For 8 crystals that contain aluminium, the table gives the band gaps. The calculations used PBE as implemented in VASP. Structural relaxation had been done with PBEsol before these calculations. Unlike the other columns, the mean atomic mass comes from the formula, not from the calculations.

```
crystal,structure,mean atomic mass (u),band gap (eV)
Nb3AlRu8,R3m,93,0.0
Al2GaIn2Sb5,R3m,96,0.0
Al2Cu3Ru3,R-3m,68,0.0
Al2Ga3Sb3As2,Imm2,78,0.3
AlInAs2,R3m,73,0.6
AlH3,R-3c,8,2.6
AlGaO3,R32,29,4.1
LiAlO2,P4_12_12,16,4.8
```

Where the mean atomic mass is higher, the band gap is usually smaller. Al2Ga3Sb3As2 and Al2Cu3Ru3 go against this tendency. The mean atomic mass of Al2Ga3Sb3As2 is higher (78 u against 68 u), yet its band gap is larger (0.3 eV against 0.0 eV).